## Mean nearest-neighbour distance and density of crystals of space group P4/mmm

The table lists the mean nearest-neighbour distance and density of 14 crystals of space group P4/mmm, calculated with r2SCAN in the unnamed plane-wave code. The mean atomic mass requires no calculation beyond the formula.

\begin{tabular}{lrrr}
\hline
crystal & mean atomic mass (u) & mean nearest-neighbour distance (Å) & density (g/cm³) \\
\hline
Pb2TeSe & 155.24 & 3.18 & 7.975 \\
InSb & 118.29 & 3.25 & 7.223 \\
LiBi & 107.96 & 3.19 & 7.505 \\
PbSnS2 & 97.51 & 2.95 & 6.309 \\
LuScS2 & 71.01 & 2.65 & 6.353 \\
Cs2AuPCl6 & 70.65 & 2.68 & 4.239 \\
TiNbAl5W & 57.44 & 2.77 & 6.046 \\
Sr2TiPbO6 & 52.63 & 2.14 & 6.459 \\
La2ScAlO6 & 44.58 & 2.08 & 6.127 \\
Al4Fe2CoNi & 42.16 & 2.45 & 6.130 \\
ZrAlSiC & 39.58 & 2.41 & 4.153 \\
Al5Fe3 & 37.81 & 2.44 & 5.134 \\
Al3Cu & 36.12 & 2.64 & 4.107 \\
Ca3BN3 & 24.72 & 1.90 & 2.816 \\
\hline
\end{tabular}

Highest value of mean nearest-neighbour distance: InSb, 3.25 Å. Lowest value: Ca3BN3, 1.90 Å. Crystals with a larger mean nearest-neighbour distance mostly have a higher mean atomic mass as well. An exception: Al3Cu, with a larger mean nearest-neighbour distance than Sr2TiPbO6 (2.64 Å against 2.14 Å), has a mean atomic mass of 36.12 u, which is lower than the 52.63 u of Sr2TiPbO6. Likewise, Al5Fe3 has a larger mean nearest-neighbour distance than La2ScAlO6 (2.44 Å vs. 2.08 Å) and nevertheless a lower mean atomic mass (37.81 u vs. 44.58 u).